### Defect formation energy, maximum shift of a host atom and density of states near the Fermi level of point defects in crystals that contain carbon

The table below lists the defect formation energy, maximum shift of a host atom and density of states near the Fermi level of 10 point defects in crystals that contain carbon, all of which I calculated with PBE in VASP.

| crystal | crystal structure | defect | defect formation energy (eV) | max. shift of a host atom (Å) | DOS within 0.4 eV of the Fermi level (states/eV per atom) |
|---|---|---|---|---|---|
| TaNbC2 | P-6m2 | Ta-on-Nb antisite, cell of 32 atoms | -0.1 | 0.0 | 0.227 |
| ZrHf7C8 | P4/mmm | C vacancy (site 3 of 4), cell of 31 atoms | 1.4 | 0.1 | 0.191 |
| Nb2InC | P6_3/mmc | Nb vacancy, cell of 31 atoms | 3.1 | 0.1 | 0.463 |
| Hf3TiC4 | Cmmm | Hf vacancy (site 1 of 2), cell of 31 atoms | 9.2 | 0.1 | 0.276 |
| TiMoC | P3m1 | C vacancy, cell of 26 atoms | 2.2 | 0.1 | 0.688 |
| Hf5Al2C3 | R-3m | C-on-Al antisite, cell of 30 atoms | 3.0 | 0.1 | 0.320 |
| LiBC5 | Amm2 | B interstitial, cell of 29 atoms | 4.0 | 0.4 | 0.089 |
| Si3C | P-4m2 | Si vacancy (next to 2 C), cell of 31 atoms | 0.8 | 0.5 | 0.205 |
| TaSiC2 | R3m | Li interstitial, cell of 29 atoms | 0.1 | 0.6 | 0.302 |
| TaVC | P3m1 | V interstitial, cell of 28 atoms | 4.1 | 1.9 | 0.478 |

The maximum shift of a host atom does not follow the defect formation energy in any clear way here. Among the crystals that contain tantalum, 3 in all, the maximum shift of a host atom averages 0.8 Å. The remaining crystals average 0.2 Å. I find the largest maximum shift of a host atom for the V interstitial in TaVC and the smallest for the Ta-on-Nb antisite in TaNbC2, at 1.9 Å and 0.0 Å respectively.